The table lists the gap between filled and empty levels and maximum atomic spin moment of 6 point defects in crystals that contain oxygen, calculated with PW91 in VASP. The crystal structures were relaxed beforehand with PBEsol.

```
crystal    crystal structure                      defect  gap between filled and empty levels (eV)  max. spin moment of an atom (μB)
SrLaAlO4                I4mm   N-doped, cell of 35 atoms                                      0.00                              0.49
Y2TaNbO8                  P1   P-doped, cell of 24 atoms                                      0.25                              0.22
ZrHfTi2O8                 Pm  Sb-doped, cell of 24 atoms                                      0.40                              0.23
ZrSi3O8                   C2   N-doped, cell of 24 atoms                                      0.59                              0.53
GeO2                  P3_221                     16.7% N                                      0.69                              0.58
NaH3SO5                   Cc                       10% N                                      1.88                              0.62
```

For NaH3SO5 with 10% N the gap between filled and empty levels is 1.88 eV, the largest gap between filled and empty levels listed. For N-doped SrLaAlO4 it is 0.00 eV, the smallest gap between filled and empty levels listed. In most cases, the maximum atomic spin moment is larger where the gap between filled and empty levels is larger. P-doped Y2TaNbO8 runs against this: its gap between filled and empty levels is larger than that of N-doped SrLaAlO4 (0.25 eV against 0.00 eV), yet its maximum atomic spin moment is smaller (0.22 μB against 0.49 μB).